Crystals of three elements: transverse speed of sound and elastic constant C33

The table below lists the transverse speed of sound and elastic constant C33 of 12 crystals of three elements, which we calculate with SevenNet-0+D3(BJ) in SevenNet 0.13.0.

```
crystal   structure  transverse speed of sound (km/s)  C33 (GPa)
Li3PSe4       I-42m                             1.132      25.82
In2BiAs       P-4m2                             1.184      55.84
LiBS2         I-42d                             3.019      58.65
InAsO4       P3_121                             1.323      65.46
In3As2P       I-4m2                             2.022      76.94
K2NiO2       I4/mmm                             2.173      85.12
Al2SbAs       P-4m2                             2.330      88.67
Be4CdSe5      I-4m2                             2.313      99.09
ScNbAs2       P-6m2                             2.220     157.39
ScIn3O6          R3                             3.002     197.23
SnSiO4         R-3m                             3.098     208.04
Zr2N2O       I4/mmm                             2.421     252.54
```

As a rule, where the transverse speed of sound is higher, the elastic constant C33 is higher too. Compare LiBS2 with ScNbAs2: LiBS2 has the higher transverse speed of sound, 3.019 km/s against 2.220 km/s, while its elastic constant C33 of 58.65 GPa is lower than the 157.39 GPa of ScNbAs2. With 3.019 km/s and 3.002 km/s, LiBS2 and ScIn3O6 hardly differ in transverse speed of sound. Their elastic constants C33, 58.65 GPa and 197.23 GPa, differ clearly. At the top of the range for transverse speed of sound stands SnSiO4 with 3.098 km/s. At the bottom stands Li3PSe4 with 1.132 km/s.